**Crystals that contain tin compared by minimum direct gap and formation energy**

Calculations with PBEsol, run in VASP 6.6.1, supplied the minimum direct gap and formation energy of the 13 crystals that contain tin collected in the table below.

```
crystal	minimum direct gap (eV)	formation energy (eV/atom)
Ca6SnO8 (Fm-3m)	3.250	-2.842
Mg4HfSnO8 (C2/m)	3.065	-2.744
Ba3ZrSn2O9 (Cmmm)	2.514	-2.718
Ba3Ti2SnO9 (Cmmm)	2.391	-2.914
SrZr2SnO6 (Cmmm)	2.366	-2.938
Na2SnO2 (P2_12_12_1)	2.353	-1.464
Al4CdSnO8 (C2/m)	1.296	-2.225
Ba3SnS4 (Pm-3m)	0.961	-1.642
HfGeSn2As4 (Cm)	0.614	0.036
Sr2HfSnS6 (P-3m1)	0.606	-1.343
Ge3Sn2Te2Se3 (R3m)	0.248	-0.254
CePdSn (half-Heusler)	0.193	-0.768
Ga2Cd3SnO8 (Cm)	0.185	-1.390
```

The formation energy and the minimum direct gap tend to pull in opposite directions: where the formation energy is higher, the minimum direct gap is usually smaller. The trend does not always hold. HfGeSn2As4 has a higher formation energy than Ga2Cd3SnO8 (0.036 eV/atom against −1.390 eV/atom), yet its minimum direct gap is larger: 0.614 eV compared with 0.185 eV. A second exception involves Mg4HfSnO8 and SrZr2SnO6: Mg4HfSnO8 has the higher formation energy, −2.744 eV/atom against −2.938 eV/atom, yet its minimum direct gap is larger, at 3.065 eV compared with 2.366 eV for SrZr2SnO6. A mean formation energy of −2.404 eV/atom for the 8 crystals that contain oxygen stands against −0.794 eV/atom for all the others.